The band gaps given here for 8 crystals of space group P3m1 are calculated values, obtained with optB88-vdW in SIESTA. The crystal structures had previously been relaxed with PBEsol. Unlike the other columns, the mean atomic mass is derived directly from the formula rather than calculated.

| crystal | band gap (eV) | mean atomic mass (u) |
|---|---|---|
| InAg2Sn | 0.00 | 112.32 |
| GaIn2P3 | 0.61 | 65.38 |
| Al3SbAs2 | 0.90 | 58.76 |
| HfTi2CN2 | 0.00 | 52.37 |
| Mg3TeSeS | 1.59 | 51.92 |
| MgZn2SeS2 | 2.02 | 49.69 |
| MgCu2SeS2 | 0.00 | 49.08 |
| Sr4AlGa3Si4H4 | 0.30 | 43.94 |

Averaged over the 3 crystals that contain selenium, the band gap is 1.20 eV, compared with 0.36 eV for the rest of the table. No clear relation between the band gap and the mean atomic mass is apparent in this table.